Maximum zone-centre phonon frequency without LO shift, band gap and lattice parameter c of crystals of the CdI2 type that contain oxygen

The table below collects the maximum zone-centre phonon frequency without LO shift, band gap and lattice parameter c for 6 crystals of the CdI2 type that contain oxygen, computed with rVV10 in the unnamed code. One column doesn't come from the calculations at all. The mean atomic mass follows directly from each formula.

<table>
<tr><th>crystal</th><th>mean atomic mass (u)</th><th>max. phonon at Γ, no LO shift (cm⁻¹)</th><th>band gap (eV)</th><th>c (Å)</th></tr>
<tr><td>SiO2</td><td>20</td><td>807.0</td><td>5.6</td><td>4.5560</td></tr>
<tr><td>NiO2</td><td>30</td><td>617.1</td><td>0.7</td><td>4.2823</td></tr>
<tr><td>GeO2</td><td>35</td><td>565.9</td><td>2.4</td><td>4.5593</td></tr>
<tr><td>SnO2</td><td>50</td><td>474.0</td><td>1.3</td><td>4.4819</td></tr>
<tr><td>HfO2</td><td>70</td><td>541.7</td><td>4.2</td><td>4.5718</td></tr>
<tr><td>TaO2</td><td>71</td><td>561.3</td><td>0.0</td><td>4.6700</td></tr>
</table>

Nothing in the table has a maximum zone-centre phonon frequency without LO shift above that of SiO2, 807.0 cm⁻¹, or below that of SnO2, 474.0 cm⁻¹. As a rough rule in this table, a higher mean atomic mass goes along with a lower maximum zone-centre phonon frequency without LO shift, with some exceptions. One exception is TaO2 against SnO2: TaO2 has the higher mean atomic mass (71 u against 50 u), yet its maximum zone-centre phonon frequency without LO shift is higher, 561.3 cm⁻¹ against 474.0 cm⁻¹. For SiO2 807.0 cm⁻¹, GeO2 565.9 cm⁻¹, SnO2 474.0 cm⁻¹, where one element steps down a group, the maximum zone-centre phonon frequency without LO shift decreases from each crystal to the next.